Calculated electronic permittivity, static permittivity and density for crystals that contain selenium

This covers 6 crystals that contain selenium. For each one the table gives electronic permittivity, static permittivity and density, calculated with PBEsol in the unnamed code.

| crystal | electronic relative permittivity | static relative permittivity | density (g/cm³) |
|---|---|---|---|
| Li2Se (antifluorite) | 4.421 | 7.86 | 2.935 |
| CaSe (P6_3/mmc) | 4.522 | 8.04 | 3.192 |
| Mg3Zn3Se2S4 (P3m1) | 5.394 | 8.28 | 3.500 |
| LiGaSeS (I2_12_12_1) | 5.550 | 8.33 | 3.666 |
| AlPSe2S2 (C2) | 6.274 | 8.88 | 3.259 |
| Cu2B2SeS3 (C2) | 9.041 | 10.07 | 4.668 |

Of all these crystals, Cu2B2SeS3 has the highest density and Li2Se the lowest. The values are 4.668 g/cm³ and 2.935 g/cm³. Crystals with a higher electronic permittivity mostly have a higher density as well. It's a tendency, not a rule. AlPSe2S2 and Mg3Zn3Se2S4 go against this. AlPSe2S2 has the higher electronic permittivity of the two (6.274 against 5.394), but its density is lower: 3.259 g/cm³ against 3.500 g/cm³. Keep in mind that some of these crystals exist only on paper. The calculations do not tell us whether all of them can be made.